Overview of maximum atomic spin moment and maximum gap near the Fermi level in point defects in crystals that contain silicon

The table below lists the maximum atomic spin moment and maximum gap near the Fermi level of 7 point defects in crystals that contain silicon, all calculated with LDA in VASP. The crystal structures were relaxed beforehand with HSE06.

<table>
<tr><th>crystal</th><th>crystal structure</th><th>defect</th><th>max. spin moment of an atom (μB)</th><th>max. gap near the Fermi level (eV)</th></tr>
<tr><td>SiO2</td><td>C2/c</td><td>8.33% Br</td><td>0.262</td><td>2.76</td></tr>
<tr><td>ZrSiO4</td><td>I4_1/amd</td><td>Bi-doped, cell of 48 atoms</td><td>0.162</td><td>2.52</td></tr>
<tr><td>BeSiN2</td><td>Pna2_1</td><td>Se-doped, cell of 64 atoms</td><td>0.141</td><td>3.33</td></tr>
<tr><td>Bi2SiO5</td><td>Cmc2_1</td><td>Ga-doped, cell of 32 atoms</td><td>0.178</td><td>2.47</td></tr>
<tr><td>MgSiO3</td><td>C2/c</td><td>Bi-doped, cell of 40 atoms</td><td>0.199</td><td>3.17</td></tr>
<tr><td>Si3N4</td><td>P31c</td><td>Ag-doped, cell of 56 atoms</td><td>0.225</td><td>3.23</td></tr>
<tr><td>Si2N2O</td><td>Cmc2_1</td><td>middle pair of Nb dopants, cell of 40 atoms</td><td>0.752</td><td>2.83</td></tr>
</table>

The maximum gap near the Fermi level ranges from 2.47 eV for Ga-doped Bi2SiO5 up to 3.33 eV for Se-doped BeSiN2. Set against each other, the maximum atomic spin moment and the maximum gap near the Fermi level of these crystals show no clear connection.